The formation energy, density and lattice parameter a of 11 crystals of space group P3 that contain nitrogen were calculated with r2SCAN, using VASP, and are collected in the table.

| crystal | formation energy (eV/atom) | density (g/cm³) | a (Å) |
|---|---|---|---|
| Sc3Al3Ga2B4N12 | -1.045 | 3.980 | 5.24 |
| AlGa4InN6 | -0.744 | 5.892 | 5.60 |
| Ta2Nb3VN6 | -1.323 | 9.668 | 5.18 |
| Ta3Nb2VN6 | -1.328 | 10.774 | 5.18 |
| Ta3V3C2N | -0.743 | 11.083 | 5.19 |
| Ta2VN3 | -1.304 | 11.662 | 5.12 |
| Zr2HfW3N6 | -1.179 | 11.822 | 5.26 |
| Ta4NbVN6 | -1.330 | 11.883 | 5.17 |
| Ta3Mo3C2N | -0.528 | 12.327 | 5.27 |
| Hf3Ta3C2N | -0.854 | 14.084 | 5.50 |
| Ta2WN3 | -0.963 | 14.446 | 5.19 |

The lattice parameter a ranges from 5.12 Å for Ta2VN3 to 5.60 Å for AlGa4InN6. Crystals with a higher formation energy mostly have a larger lattice parameter a as well. Compare Ta3V3C2N with Zr2HfW3N6: the formation energy is -0.743 eV/atom and -1.179 eV/atom respectively, so Ta3V3C2N has the higher formation energy, yet its lattice parameter a is smaller (5.19 Å against 5.26 Å). The 5 crystals that contain vanadium have a mean lattice parameter a of 5.17 Å. The others average 5.34 Å.